### Computed minimum direct gap and volume per atom of crystals of three elements

For 13 crystals of three elements we computed the minimum direct gap and volume per atom at the rev-vdW-DF2 level in VASP. The results are given in the following table.

| crystal | minimum direct gap (eV) | volume per atom (Å³) |
|---|---|---|
| W4SeS7 (P3m1) | 1.34 | 18.3 |
| PtSnS4 (C2/m) | 1.24 | 21.1 |
| Sn2S3O12 (R-3) | 2.80 | 14.0 |
| Co2I3Cl3 (Amm2) | 0.68 | 26.7 |
| Sc2Ge2Se5 (P-3m1) | 0.78 | 23.5 |
| HfTiO4 (I4_1md) | 2.47 | 11.5 |
| W2Te3S (P3m1) | 0.64 | 23.3 |
| CaSn3O4 (Cm) | 1.14 | 17.2 |
| Cd2TeS (P-4m2) | 0.36 | 30.1 |
| BiSbS3 (P3m1) | 0.56 | 25.7 |
| Sn3PbO4 (Cm) | 1.53 | 18.2 |
| Al2NCl (Pmn2_1) | 1.00 | 16.9 |
| MgAu2F12 (P-4m2) | 1.26 | 15.5 |

- Looking at the volume per atom, Cd2TeS comes out on top with 30.1 Å³, and HfTiO4 comes last with 11.5 Å³.
- Broadly speaking, the crystals whose minimum direct gap is larger are the ones whose volume per atom is smaller.
- For W4SeS7 against Al2NCl it works the other way: the larger minimum direct gap belongs to W4SeS7 (1.34 eV against 1.00 eV), but the volume per atom of W4SeS7 is larger (18.3 Å³ against 16.9 Å³).
- If we take only the 4 crystals that contain oxygen, the mean volume per atom is 15.2 Å³. For the rest it is 22.3 Å³.